Calculated defect formation energy and outward shift of the neighbours of point defects in crystals that contain oxygen

The defect formation energy and outward shift of the neighbours shown below were computed for 12 point defects in crystals that contain oxygen using PBE in Quantum ESPRESSO 7.5.

```
crystal,crystal structure,defect,defect formation energy (eV),mean outward shift of neighbours (Å)
KNb2CuO6,R32,"K vacancy, cell of 39 atoms",2.268,-0.089
ZrHf3O8,Amm2,"O vacancy (site 4 of 6), cell of 23 atoms",5.910,-0.068
SrSb2O6,P-31m,"O vacancy, cell of 26 atoms",3.450,-0.054
BaSrTi2O6,P4mm,"Ba vacancy, cell of 39 atoms",8.278,0.046
BaSr2Ti3O9,Cmmm,"O vacancy (site 2 of 4), cell of 29 atoms",5.186,0.072
CoPtO2,R-3m,"Pt-on-Co antisite, cell of 28 atoms",3.232,0.097
Li2TaNbO6,R3,"Li vacancy (site 1 of 2), cell of 39 atoms",4.973,0.106
BaHf2PbO6,Pmm2,"Hf vacancy, cell of 29 atoms",14.676,0.123
ZrTi2Pb3O9,Cmm2,"O vacancy (next to 2 Ti), cell of 29 atoms",4.662,0.133
Na2SeO,P4/mmm,"Se vacancy, cell of 31 atoms",0.130,0.135
BiFeO3,R3c,"Fe vacancy, cell of 29 atoms",3.043,0.239
ZrNbO4,P-4m2,"Zr vacancy, cell of 23 atoms",4.097,0.337
```

The outward shift of the neighbours ranges from -0.089 Å for the K vacancy in KNb2CuO6 to 0.337 Å for the Zr vacancy in ZrNbO4. Knowing the defect formation energy of a crystal in this set says little about its outward shift of the neighbours.

The defect energies are for neutral defects, with atoms exchanged with the pure elements.